The table lists density and volume per atom for 13 crystals of space group P4/nmm. I calculated all values with LDA in VASP 6.6.1.

```
crystal    density (g/cm³)  volume per atom (Å³)
LiBe2SiGe            3.090                  13.5
TaVGe               11.464                  14.7
IrW                 21.108                  14.8
CuBiSO               8.721                  15.3
ZrPtGe2             10.702                  16.7
PrClO                6.231                  17.1
BaCuSF               5.936                  17.6
CuBiTeO              9.295                  18.6
BaCuSeF              6.549                  18.9
MnAuSb              10.760                  19.2
ThTeO               10.042                  20.7
BaCuTeF              6.788                  21.2
NaMgAs               3.093                  21.9
```

I find no clear relation between the volume per atom and the density in this table. To get density in g/cm³, I divide the mean atomic mass in u by the volume per atom in Å³ and multiply by 1.6605.